On the density, mean nearest-neighbour distance and formation energy of crystals of space group R3m that contain carbon

Here we turn to 15 crystals of space group R3m that contain carbon. Their density, mean nearest-neighbour distance and formation energy, as listed in the table, come from calculations with MACE-MPA-0 performed in MACE 0.3.16.

| crystal | density (g/cm³) | mean nearest-neighbour distance (Å) | formation energy (eV/atom) |
|---|---|---|---|
| GePb5C4 | 9.144 | 2.35 | 1.230 |
| GeSnPb6C6 | 8.892 | 2.32 | 1.193 |
| GeSnC2 | 5.930 | 1.84 | 0.671 |
| MgSiSeC | 3.163 | 2.03 | 0.114 |
| HfSiC2 | 7.117 | 1.98 | 0.078 |
| NbSiC2 | 4.725 | 1.98 | 0.055 |
| HfSi4C5 | 4.982 | 1.93 | −0.114 |
| VSi4C5 | 3.437 | 1.90 | −0.169 |
| Si7GeC8 | 3.525 | 1.91 | −0.184 |
| Nb4C3 | 7.705 | 2.20 | −0.534 |
| TiTaAlC | 7.684 | 2.32 | −0.616 |
| Sc2Hf3BC4 | 8.642 | 2.31 | −0.641 |
| NbVCS | 6.071 | 2.23 | −0.700 |
| ZrAlCN | 5.383 | 2.20 | −0.770 |
| TiTaCN | 10.176 | 2.16 | −1.141 |

A larger mean nearest-neighbour distance generally goes along with a higher density in this table. The tendency is not without exceptions. Thus MgSiSeC has a larger mean nearest-neighbour distance than GeSnC2 (2.03 Å against 1.84 Å), yet its density is lower: 3.163 g/cm³ compared with 5.930 g/cm³. A mean density of 4.492 g/cm³ holds for the 6 crystals that contain silicon, and one of 7.736 g/cm³ for all other entries. The highest density in the table, 10.176 g/cm³, belongs to TiTaCN, whereas MgSiSeC has the lowest, 3.163 g/cm³.